What follows are 8 gallium vacancies with their maximum shift of a host atom, defect formation energy and density of states near the Fermi level. Every value comes from our own r2SCAN calculations in VASP 6.6.1.

| crystal | crystal structure | defect | max. shift of a host atom (Å) | defect formation energy (eV) | DOS within 0.4 eV of the Fermi level (states/eV per atom) |
|---|---|---|---|---|---|
| Al4Ga2As3N3 | P3m1 | Ga vacancy (4-fold site), cell of 35 atoms | 0.398 | 0.624 | 0.1 |
| Ga2Cu | P4/mmm | Ga vacancy, cell of 23 atoms | 0.121 | 0.972 | 0.3 |
| Mn2AlGaSn2 | P4mm | Ga vacancy, cell of 23 atoms | 0.138 | 1.040 | 0.5 |
| Ga2AsN | P3m1 | Ga vacancy (3-fold site), cell of 35 atoms | 0.497 | 1.187 | 0.1 |
| AlGaCu | half-Heusler | Ga vacancy, cell of 23 atoms | 0.018 | 1.893 | 0.3 |
| YGa2 | P6/mmm | Ga vacancy, cell of 23 atoms | 0.210 | 1.946 | 0.5 |
| GaRu | CsCl type | Ga vacancy, cell of 31 atoms | 0.053 | 2.603 | 0.9 |
| Ga6PN5 | P3m1 | Ga vacancy (site 6 of 6), cell of 35 atoms | 0.297 | 5.031 | 0.2 |

No crystal in the table has a maximum shift of a host atom above that of the Ga vacancy in Ga2AsN (0.497 Å) or below that of the Ga vacancy in AlGaCu (0.018 Å). The density of states near the Fermi level and the maximum shift of a host atom mostly move in opposite directions here, with a few crystals out of step. For the Ga vacancy in Mn2AlGaSn2 and the Ga vacancy in AlGaCu the rule breaks down. The density of states near the Fermi level is 0.5 states/eV per atom for the Ga vacancy in Mn2AlGaSn2 and 0.3 states/eV per atom for the Ga vacancy in AlGaCu, while the maximum shift of a host atom is 0.138 Å for the Ga vacancy in Mn2AlGaSn2 and 0.018 Å for the Ga vacancy in AlGaCu, so the maximum shift of a host atom of the Ga vacancy in Mn2AlGaSn2 is larger. Averaged over the 3 crystals that contain nitrogen, the maximum shift of a host atom is 0.397 Å, compared with 0.108 Å for the remaining ones. The defects are neutral, and their energies are for atoms exchanged with the pure elements.